The table below lists the minimum direct gaps of 13 crystals of space group P3m1 that contain nitrogen, calculated at the r2SCAN level with VASP 6.6.1. Structural relaxation preceded these calculations and was done with PBEsol. The column of mean atomic masses is derived from the formulas and is not a result of the calculations.

```
crystal	minimum direct gap (eV)	mean atomic mass (u)
Ga3AlN4	2.79	37
Lu2AsN	1.33	110
ScGaN2	2.73	36
AlGa4InN6	1.44	42
Y3GaN4	1.53	49
ScAlIn4N6	1.08	51
GaIn5N6	0.23	61
YScGaN3	2.23	41
AlIn2BN4	0.87	40
YAlIn2N4	1.19	50
Y4AlInN6	1.80	48
AlGa2In3N6	0.42	50
Al2InN3	1.59	35
```

Among the crystals in the table, Ga3AlN4 has the largest minimum direct gap (2.79 eV), whereas GaIn5N6 has the smallest (0.23 eV). Across the table, the minimum direct gap generally runs opposite to the mean atomic mass: where the mean atomic mass is higher, the minimum direct gap is usually smaller. Not all pairs follow the trend. For Y3GaN4, the mean atomic mass is higher than for AlIn2BN4 (49 u against 40 u), while the minimum direct gap of Y3GaN4 (1.53 eV) is larger than that of AlIn2BN4 (0.87 eV). A further exception concerns Lu2AsN and AlGa2In3N6: although Lu2AsN has the higher mean atomic mass (110 u against 50 u), its minimum direct gap of 1.33 eV is larger than the 0.42 eV found for AlGa2In3N6. Averaged over the 8 crystals that contain indium, the minimum direct gap is 1.08 eV, compared with 2.12 eV for the others.